# Calculated defect formation energy, maximum shift of a host atom and outward shift of the neighbours for point defects in crystals that contain molybdenum

I ran 10 point defects in crystals that contain molybdenum through MACE at the MACE-MPA-0+D3(BJ) level. The table gives their defect formation energy, maximum shift of a host atom and outward shift of the neighbours.

<table>
<tr><th>crystal</th><th>crystal structure</th><th>defect</th><th>defect formation energy (eV)</th><th>max. shift of a host atom (Å)</th><th>mean outward shift of neighbours (Å)</th></tr>
<tr><td>WMoSe2S2</td><td>Pm</td><td>Mo vacancy (site 2 of 2), cell of 23 atoms</td><td>4.395</td><td>0.21</td><td>-0.130</td></tr>
<tr><td>Mo4SeS7</td><td>Cm</td><td>S vacancy (site 4 of 7), cell of 23 atoms</td><td>3.110</td><td>0.06</td><td>-0.019</td></tr>
<tr><td>MoSe2</td><td>P6_3/mmc</td><td>Se vacancy, cell of 23 atoms</td><td>1.866</td><td>0.04</td><td>-0.019</td></tr>
<tr><td>Mo4TeSe7</td><td>P3m1</td><td>Se vacancy (site 3 of 7), cell of 47 atoms</td><td>3.037</td><td>0.04</td><td>-0.014</td></tr>
<tr><td>WMo3Se8</td><td>Pmm2</td><td>Se vacancy (site 1 of 4), cell of 23 atoms</td><td>2.922</td><td>0.04</td><td>-0.011</td></tr>
<tr><td>Mo2SeS3</td><td>Pmn2_1</td><td>S vacancy (site 1 of 3), cell of 23 atoms</td><td>3.168</td><td>0.09</td><td>0.000</td></tr>
<tr><td>Mo2Se3S</td><td>P-6m2</td><td>Se vacancy (site 2 of 3), cell of 35 atoms</td><td>2.741</td><td>0.05</td><td>0.004</td></tr>
<tr><td>MoSeS</td><td>P-3m1</td><td>S-on-Mo antisite (next to 6 Se), cell of 36 atoms</td><td>4.098</td><td>0.29</td><td>0.007</td></tr>
<tr><td>WMoSeS3</td><td>P3m1</td><td>S vacancy (site 3 of 6), cell of 35 atoms</td><td>3.473</td><td>0.12</td><td>0.114</td></tr>
<tr><td>WMoSe4</td><td>P-6m2</td><td>Se-on-Mo antisite, cell of 24 atoms</td><td>3.927</td><td>0.22</td><td>0.119</td></tr>
</table>

Crystals with a higher defect formation energy mostly have a larger maximum shift of a host atom as well. It's a tendency, not a rule. The trend breaks for the Se vacancy in Mo4TeSe7 and the Se vacancy in Mo2Se3S. Their defect formation energies are 3.037 eV and 2.741 eV, their maximum shifts of a host atom 0.04 Å and 0.05 Å. So the Se vacancy in Mo4TeSe7 has the higher defect formation energy but a smaller maximum shift of a host atom.

The defects are neutral. Their energies are for atoms exchanged with the pure elements.